### Crystals with the half-Heusler structure: density of states near the Fermi level and Fermi velocity

For 14 crystals with the half-Heusler structure, the density of states near the Fermi level and Fermi velocity were calculated with PBEsol, using FLEUR. The results are collected in the table that follows. All structures entered the calculations already relaxed, the relaxation having been done with PBE. The column for mean atomic mass stands apart from the others, since it is obtained from the formula alone.

```
crystal  DOS within 0.2 eV of the Fermi level (states/eV per atom)  mean atomic mass (u)  mean Fermi velocity (×10⁵ m/s)
DyPtBi                                                         2.9                188.85                           0.525
CuClF                                                          2.4                 39.33                           0.653
CoMoSi                                                         1.5                 60.99                           1.774
YInPd                                                          1.4                103.38                           2.661
YPdGe                                                          1.1                 89.32                           2.589
IrMoSi                                                         0.7                105.42                           3.765
CoPtSi                                                         0.5                 94.03                           5.405
MnHgSi                                                         0.5                 94.54                           5.238
CdCuSb                                                         0.3                 99.24                           8.538
PtIrSi                                                         0.3                138.46                          10.135
CdAuSb                                                         0.3                143.71                           8.931
AgHgO                                                          0.3                108.15                           6.394
MnAuSi                                                         0.2                 93.33                           9.415
MgCuSb                                                         0.2                 69.87                           6.591
```

A mean density of states near the Fermi level of 0.3 states/eV per atom is found for the 3 entries that contain antimony, compared with 1.1 states/eV per atom for the rest. A higher density of states near the Fermi level usually goes along with a lower Fermi velocity, although the pattern is not strict. The tendency does not hold everywhere. For PtIrSi, the density of states near the Fermi level is 0.3 states/eV per atom, above the 0.2 states/eV per atom of MgCuSb, but the Fermi velocity of PtIrSi, 10.135 ×10⁵ m/s, is higher than that of MgCuSb, 6.591 ×10⁵ m/s.